What follows is a table of 11 crystals that contain lithium together with their Poisson's ratio, shear modulus, volume per atom and transverse speed of sound. The values are not measured but calculated, using SevenNet-0 as implemented in SevenNet.

| crystal | structure | Poisson's ratio | shear modulus (GPa) | volume per atom (Å³) | transverse speed of sound (km/s) |
|---|---|---|---|---|---|
| NaLi4Ag3S4 | P-43m | 0.3669 | 13 | 18.796 | 1.89 |
| LiMg2Cd3O8 | R3m | 0.3630 | 24 | 13.157 | 2.27 |
| LiCoIrSi | R-3m | 0.3547 | 59 | 11.585 | 2.39 |
| Li2MgAg | Pmmm | 0.3484 | 10 | 18.153 | 1.73 |
| Li2AgAuO2 | Fmmm | 0.3436 | 19 | 13.837 | 1.65 |
| Li2NbAsO6 | R3 | 0.3394 | 26 | 10.897 | 2.47 |
| LiMg | CsCl type | 0.3278 | 11 | 20.180 | 2.90 |
| Li2MgSnSe2S2 | Pc | 0.3187 | 13 | 24.604 | 1.99 |
| Li4Mg2Sn2SeS7 | P1 | 0.3072 | 14 | 23.323 | 2.28 |
| K2LiAlF6 | Fm-3m | 0.2819 | 25 | 12.697 | 2.93 |
| NaLiMgC2O6 | R3 | 0.2133 | 26 | 10.604 | 3.26 |

Among these crystals the shear modulus is highest for LiCoIrSi, at 59 GPa, and lowest for Li2MgAg, at 10 GPa. Comparing the volume per atom with the shear modulus, one finds that a larger volume per atom goes with a lower shear modulus in most of the table. A departure from this tendency is seen for Li4Mg2Sn2SeS7 and Li2MgAg. Of the two, Li4Mg2Sn2SeS7 has the larger volume per atom, 23.323 Å³ compared with 18.153 Å³, whereas its shear modulus, 14 GPa, is higher than the 10 GPa of Li2MgAg. Grouping the crystals shows a mean shear modulus of 16 GPa for the 6 that contain magnesium, set against 28 GPa for all the others.